Crystals of two elements: calculated volumes per atom

Using VASP with PBE, we calculated the volumes per atom of 10 crystals of two elements, and the results are collected in the table. Values of mean atomic mass follow from the formula alone.

```
crystal,structure,volume per atom (Å³),mean atomic mass (u)
B3N,Fd-3m,9.25,12
AlH,R-3m,9.48,14
V2Be,P6_3/mmc,12.28,37
Pd4B,Im-3m,14.89,87
PbO,Cm,18.00,112
ZrAs3,Cu3Au type,19.31,79
Cd2Ge,I4/mmm,22.26,99
Mg5Se2,P-3m1,23.92,40
CaAu4,Cmmm,32.81,166
CsSe,rock salt,49.47,106
```

Values of volume per atom range from 9.25 Å³ for B3N up to 49.47 Å³ for CsSe. Across the table, volume per atom mostly increases along with mean atomic mass, so a higher mean atomic mass tends to mean a larger volume per atom. For PbO (mean atomic mass 112 u, volume per atom 18.00 Å³) and Mg5Se2 (mean atomic mass 40 u, volume per atom 23.92 Å³), the tendency fails: the higher mean atomic mass belongs to PbO, yet its volume per atom is smaller.